Ionisation energy and minimum direct gap for a set of films that contain tellurium

For 8 films that contain tellurium, the ionisation energy and minimum direct gap were calculated with PBE+D3, using GPAW, and are given below. Before these calculations, all structures had been relaxed with PBE.

| crystal | crystal structure | film | ionisation energy (eV) | minimum direct gap (eV) |
|---|---|---|---|---|
| MgZnCdTe3(11-20) | P3m1 | 6.8 Å | 5.4 | 1.816 |
| Zn2TeSe(11-20) | P3m1 | 8.4 Å | 5.6 | 1.852 |
| CdHgTeSe(11-20) | R3m | 6.8 Å | 5.2 | 1.113 |
| CsKTe3(110) | Cmc2_1 | 13.9 Å | 4.3 | 0.671 |
| Cd2TeSe(11-20) | P3m1 | 6.8 Å | 5.6 | 1.644 |
| CdTe(10-10) | wurtzite | 16.2 Å | 5.3 | 1.114 |
| ZnCdTe2(11-20) | P3m1 | 9.0 Å | 5.4 | 1.769 |
| Ga2Te3(010) | Cc | 19.3 Å | 4.6 | 0.919 |

- Of the crystals in the table, 5 contain cadmium. Their ionisation energy averaged 5.4 eV, whereas the others averaged 4.8 eV.
- Where the ionisation energy was higher, the minimum direct gap was usually larger too.
- One counterexample was Cd2TeSe(11-20), whose ionisation energy of 5.6 eV was higher than that of MgZnCdTe3(11-20), at 5.4 eV. Its minimum direct gap, 1.644 eV, was nevertheless smaller than the 1.816 eV found for MgZnCdTe3(11-20).